Below you will find 8 crystals of four elements with their minimum direct gap and mean nearest-neighbour distance, all of them computed with SOGGA11 in VASP.

```
crystal    structure  minimum direct gap (eV)  mean nearest-neighbour distance (Å)
InGaZnO4         R3m                     1.57                                 2.01
CaAlPO        P6_3mc                     2.97                                 2.06
CaAlAsO       P6_3mc                     2.63                                 2.09
CaAlSbO       P6_3mc                     1.61                                 2.16
CaAlBiO       P6_3mc                     1.00                                 2.18
Be2GeSnP4        I-4                     0.74                                 2.23
Cd2SiSnP4        I-4                     1.19                                 2.36
Mg2GeSnP4        I-4                     1.04                                 2.41
```

The smallest minimum direct gap belongs to Be2GeSnP4, at 0.74 eV. The largest belongs to CaAlPO, at 2.97 eV. Looking down the columns, the crystals with the larger minimum direct gap usually have the smaller mean nearest-neighbour distance. CaAlAsO and InGaZnO4 go against this. The minimum direct gap of CaAlAsO is larger (2.63 eV against 1.57 eV), but its mean nearest-neighbour distance is larger than that of InGaZnO4 (2.09 Å against 2.01 Å).